Table of densities of states near the Fermi level: crystals that contain nitrogen

The table lists densities of states near the Fermi level for 13 crystals that contain nitrogen, calculated with PW91 in SIESTA. Structures were relaxed beforehand with PBEsol. Mean atomic masses are fixed by the formulas and need no calculation.

```
crystal     structure  DOS within 0.2 eV of the Fermi level (states/eV per atom)  mean atomic mass (u)
MnFe3N         P4/mmm                                                      0.930                    47
W4N3           I4/mmm                                                      0.693                   111
Hf2TiCN2         I4mm                                                      0.316                    74
Nb4N3          I4/mmm                                                      0.406                    59
TiWN2           P-6m2                                                      0.467                    65
Zr4CN3           R-3m                                                      0.292                    52
HfVN2          P4/mmm                                                      0.671                    64
TaN           WC type                                                      0.034                    97
NbMoN2          P-6m2                                                      0.440                    54
CrMoN2          P-3m1                                                      0.646                    44
Nb2CN            Pmmn                                                      0.416                    53
TaNb3N4         P-6m2                                                      0.092                    64
ZrHf2Ti2N5     I4/mmm                                                      0.391                    61
```

Density of states near the Fermi level ranges from 0.034 states/eV per atom for TaN to 0.930 states/eV per atom for MnFe3N. In this table, mean atomic mass and density of states near the Fermi level show no clear relation.